Minimum optical phonon frequency, elastic constant C44, elastic constant C13 and elastic constant C12 for a set of crystals of space group R3

Calculations with PET-OMat-S in UPET gave the minimum optical phonon frequency, elastic constant C44, elastic constant C13 and elastic constant C12 of 12 crystals of space group R3, which are listed here.

```
crystal     min. optical phonon at Γ (cm⁻¹)  C44 (GPa)  C13 (GPa)  C12 (GPa)
Li2IrMoO6                             140.1     128.16        117      64.92
SrMnFeAsO6                             93.2      59.15         39      79.98
Ga3In3WO12                             67.0      46.39        118      89.11
SrFeReAsO6                             62.3      20.72         40      91.88
Hf3Sn3N8                               70.5      33.06         91      97.82
TaWMoAs3                              117.6     159.61        142     108.63
Fe3TeO6                               141.3      45.38         72     109.87
Pd4SiGe3                               63.6      25.17        101     113.49
MnZnSn2O6                             104.6      28.03         82     122.62
FeRuBi2O6                              84.4      36.66         71     127.03
NiRu3Si4                              117.9      65.78        126     158.09
VAl3O6                                254.1     105.45        119     165.30
```

At 254.1 cm⁻¹, the minimum optical phonon frequency of VAl3O6 is the highest in the set. That of SrFeReAsO6, 62.3 cm⁻¹, is the lowest. The minimum optical phonon frequency and the elastic constant C44 generally rise together across the table. MnZnSn2O6 and Ga3In3WO12 run against this tendency: MnZnSn2O6 has the higher minimum optical phonon frequency (104.6 cm⁻¹ against 67.0 cm⁻¹), yet its elastic constant C44 is lower (28.03 GPa against 46.39 GPa). Li2IrMoO6 and Fe3TeO6 have nearly the same minimum optical phonon frequency (140.1 cm⁻¹ and 141.3 cm⁻¹), but their elastic constant C44 differs clearly: 128.16 GPa against 45.38 GPa.

Calculations of this kind say nothing about whether each of these crystals can be prepared. Several are hypothetical.